Band gaps across a set of crystals that contain gallium

The following table summarises calculated band gaps for 9 crystals that contain gallium, obtained with LDA in PySCF. The geometries were taken from an earlier relaxation with r2SCAN. The mean atomic mass given in the table is not a calculated result but follows directly from the chemical formula.

```
crystal      structure  mean atomic mass (u)  band gap (eV)
GaInSbAs          P3m1                    95          0.000
V3Ga             Pm-3n                    56          0.000
GaSb          wurtzite                    96          0.000
GaInSe3       P6_3/mmc                    84          0.000
GaTlTe2         I4/mcm                   132          0.400
HfGaAu    half-Heusler                   148          0.620
TiGaAu    half-Heusler                   105          0.639
GaN          NiAs type                    42          0.902
GaN        zinc blende                    42          1.679
```

No clear relation between the band gap and the mean atomic mass is apparent in this table.